# Crystals of two elements: minimum direct gaps

Using r2SCAN+D3(BJ) in VASP, minimum direct gaps were calculated for 9 crystals of two elements, and the table gives the results. The column of mean atomic mass follows from the formula alone.

```
crystal              minimum direct gap (eV)  mean atomic mass (u)
GeAs (C2/m)                             0.59                    74
Bi2S3 (R-3m)                            1.01                   103
As2S3 (P2_1/c)                          2.39                    49
PI3 (R-3)                               2.41                   103
K2Se (antifluorite)                     2.75                    52
CdCl2 (P-4m2)                           3.44                    61
As2O3 (Fdd2)                            3.81                    40
AlP (zinc blende)                       4.05                    29
LiCl (zinc blende)                      6.91                    21
```

Of the crystals in the table, LiCl has the largest minimum direct gap, 6.91 eV, and GeAs the smallest minimum direct gap, 0.59 eV. As a rule, a higher mean atomic mass goes with a smaller minimum direct gap in this table. Compare CdCl2 with As2S3: CdCl2 has the higher mean atomic mass, 61 u against 49 u, and still its minimum direct gap (3.44 eV) is larger than that of As2S3 (2.39 eV).